## Crystals of space group R3m compared by effective hole mass, minimum direct gap and volume per atom

The table lists the effective hole mass, minimum direct gap and volume per atom of 12 crystals of space group R3m, calculated with LDA in CP2K. Mean atomic mass comes from the formula, not from the calculations.

| crystal | hole mass (mₑ) | mean atomic mass (u) | minimum direct gap (eV) | volume per atom (Å³) |
|---|---|---|---|---|
| ScBiSb2Te6 | 0.1 | 126 | 0.41 | 31.038 |
| ScBi2SbTe6 | 0.1 | 135 | 0.44 | 31.517 |
| Sn4Se3S5 | 0.9 | 73 | 0.47 | 23.608 |
| Zn4HgTe5 | 0.2 | 110 | 0.56 | 28.596 |
| MgHgS2 | 0.2 | 72 | 0.57 | 23.568 |
| Al4GaSb5 | 0.1 | 79 | 0.73 | 28.265 |
| Al7Sb3As4 | 0.3 | 61 | 0.74 | 24.853 |
| SiSnC3 | 0.5 | 37 | 0.76 | 11.294 |
| Al3InAs4 | 0.2 | 62 | 1.00 | 23.578 |
| Mg5Se2S3 | 0.7 | 38 | 2.41 | 23.777 |
| MgAlGaO4 | 1.1 | 26 | 2.97 | 10.176 |
| Sc2Al2GaN5 | 0.7 | 28 | 2.98 | 11.849 |

The largest volume per atom belongs to ScBi2SbTe6, the smallest to MgAlGaO4. Where the mean atomic mass is higher, the volume per atom is mostly larger as well. One exception: MgHgS2 has a higher mean atomic mass than Mg5Se2S3 (72 u against 38 u), while its volume per atom is smaller (23.568 Å³ against 23.777 Å³). Sn4Se3S5 and Al7Sb3As4 also deviate. The mean atomic mass of Sn4Se3S5 is higher (73 u against 61 u), but its volume per atom, 23.608 Å³, is smaller than the 24.853 Å³ of Al7Sb3As4. The volume per atom averages 30.384 Å³ over the 3 crystals that contain tellurium and 20.108 Å³ over all others. LDA usually gives volumes slightly smaller than measured, and so densities slightly too high.